Each row below is one of 9 sheets that contain silicon, with its minimum direct gap and layer spacing as calculated by VASP using HSE06+D3.

```
crystal                              form  minimum direct gap (eV)  layer spacing (Å)
Al2Si4O11                        2 layers                     6.22             9.3684
SiS2       turned 180°, S over a deeper S                     2.92             6.0364
SiTe2                            2 layers                     2.12             6.9677
SiBiTe3                          2 layers                     1.81             7.3593
YSiTe3                           2 layers                     1.76             7.4711
ScSiTe3                          2 layers                     1.70             7.3188
SiSbTe3                          2 layers                     1.52             7.2891
InSiTe3                          3 layers                     1.24             7.2642
SiS                              2 layers                     0.98             7.0795
```

If you sort by layer spacing, Al2Si4O11 comes out on top with 9.3684 Å, while SiS2 sits at the bottom with 6.0364 Å. In this table, minimum direct gap and layer spacing do not appear to be related in any clear way.